Calculations with MACE-MPA-0, performed in MACE 0.3.16, provide the mean nearest-neighbour distance and formation energy of the 11 crystals of space group P2/c tabulated below. The mean atomic mass in the table is not a calculated result but follows directly from the chemical formula.

| crystal | mean nearest-neighbour distance (Å) | formation energy (eV/atom) | mean atomic mass (u) |
|---|---|---|---|
| Co8PdRu | 2.47 | 0.114 | 67.90 |
| MgZnPbN2 | 2.22 | 0.024 | 64.98 |
| HfGeO4 | 1.93 | −2.679 | 52.52 |
| ScNbO4 | 1.97 | −3.188 | 33.64 |
| ZnSnO3 | 2.02 | −1.538 | 46.42 |
| ZrTiO4 | 1.97 | −3.337 | 33.85 |
| NbInO4 | 1.99 | −2.348 | 45.29 |
| HfTiSi4 | 2.57 | −0.493 | 56.45 |
| TaInO4 | 1.98 | −2.524 | 59.96 |
| NbGeO4 | 1.94 | −2.147 | 38.26 |
| ZrGe3O8 | 1.92 | −2.103 | 36.43 |

The mean nearest-neighbour distance ranges from 1.92 Å for ZrGe3O8 to 2.57 Å for HfTiSi4. Ordering the crystals by mean nearest-neighbour distance shows that the mean atomic mass mostly follows. Those with a larger mean nearest-neighbour distance usually have a higher mean atomic mass. Against this tendency, ScNbO4 has a larger mean nearest-neighbour distance than HfGeO4 (1.97 Å and 1.93 Å) but a lower mean atomic mass (33.64 u and 52.52 u). Although the mean nearest-neighbour distance of ZrTiO4 (1.97 Å) is close to that of TaInO4 (1.98 Å), the two differ clearly in mean atomic mass, with 33.85 u against 59.96 u.